The volume per atom, density and band gap of crystals that contain magnesium

Using VASP 6.6.1 and the PBEsol method, we computed the volume per atom, density and band gap for 7 crystals that contain magnesium, and the table gathers them in one place. One column is different in kind: the mean atomic mass is simply worked out from the formula of each crystal.

```
crystal,volume per atom (Å³),mean atomic mass (u),density (g/cm³),band gap (eV)
MgAg (CsCl type),17.693,66.09,6.202,0.000
Mg5ZnCdSe7 (Imm2),20.309,60.87,4.977,0.291
BaMg2Sb2 (P-3m1),31.646,85.89,4.507,0.799
Mg4Cd4Se3S5 (R3m),24.979,59.00,3.923,1.049
MgZn3S4 (I-42m),20.027,43.59,3.614,2.347
MgO2 (R-3m),9.986,18.77,3.121,2.389
Mg3ScAlO6 (R3m),11.526,21.90,3.154,2.774
```

Crystals with a higher density tend to have a smaller band gap. Compare Mg3ScAlO6 and MgO2: the density is higher for Mg3ScAlO6 (3.154 g/cm³, against 3.121 g/cm³), while the band gap is larger (2.774 eV, against 2.389 eV). No crystal here exceeds Mg3ScAlO6 in band gap, which reaches 2.774 eV, and none falls below MgAg, at 0.000 eV.

As a rule, PBEsol underestimates band gaps compared with measurement. A calculation of this sort does not reveal whether all of these crystals can be synthesised. Several may exist only on paper.